### Work function and density of states near the Fermi level of films with (11-20) faces from calculation

We calculate the work function and density of states near the Fermi level of 11 films with (11-20) faces with r2SCAN, using VASP, and collect the results in the table below. A separate PBE relaxation fixed the crystal structures before this step.

\begin{tabular}{lrrrr}
\hline
crystal & crystal structure & film & work function (eV) & DOS within 0.2 eV of the Fermi level (states/eV per atom) \\
\hline
PdPt(11-20) & R-3m & 8.4 Å & 5.08 & 1.9 \\
WSiC2(11-20) & R3m & 9.3 Å & 4.63 & 0.4 \\
NiAuSn2(11-20) & P-3m1 & 8.4 Å & 4.61 & 0.7 \\
NaSn2As2(11-20) & R-3m & 6.1 Å & 4.54 & 0.8 \\
Ti(11-20) & P6/mmm & 11.4 Å & 4.50 & 1.3 \\
InAg2(11-20) & R-3m & 6.3 Å & 4.22 & 0.4 \\
Al2CuAg(11-20) & R3m & 8.6 Å & 4.11 & 0.4 \\
FeCo(11-20) & WC type & 8.7 Å & 4.09 & 0.5 \\
Li5Al4(11-20) & P-3m1 & 8.9 Å & 3.98 & 0.3 \\
NbMoCN(11-20) & P3m1 & 4.4 Å & 3.95 & 0.4 \\
Ti4C3N(11-20) & R-3m & 7.6 Å & 3.90 & 0.3 \\
\hline
\end{tabular}

The work function ranges from 3.90 eV for Ti4C3N(11-20) up to 5.08 eV for PdPt(11-20). You can see a tendency for the work function to be larger where the density of states near the Fermi level is higher. Compare Ti(11-20) and WSiC2(11-20): the density of states near the Fermi level is 1.3 states/eV per atom for Ti(11-20) and 0.4 states/eV per atom for WSiC2(11-20), while the work function is 4.50 eV and 4.63 eV. So Ti(11-20) has the higher density of states near the Fermi level but a smaller work function.